## Films with (010) faces: band gap and electron affinity

We calculated the band gap and electron affinity of 7 films with (010) faces with PBE0, using the unnamed code. The table collects the results. The crystal structures were relaxed beforehand with PBE, a different method from the one used here.

```
crystal           crystal structure             film  band gap (eV)  electron affinity (eV)
YSc2N3(010)                    C2/m            9.9 Å           2.26                   1.435
SiGeSn(010)                      Cm  4.2 Å, H-capped           3.28                   2.470
Al2Ga3SbAs4(010)               Imm2            8.3 Å           2.13                   3.453
ScAl2InO6(010)               P2_1/c            7.7 Å           3.82                   3.479
ScAl3Ga2N6(010)                C2/m            8.9 Å           2.01                   3.929
ZnCd3O4(010)                   C2/m            4.9 Å           1.66                   4.168
ZrTi3O8(010)                   Cmmm           10.0 Å           3.76                   4.816
```

The electron affinity ranges from 1.435 eV for YSc2N3(010) up to 4.816 eV for ZrTi3O8(010). Sorting by band gap does not bring the electron affinity into any clear order. Split the table: 3 crystals contain oxygen. Their mean electron affinity is 4.154 eV, against 2.822 eV for the rest.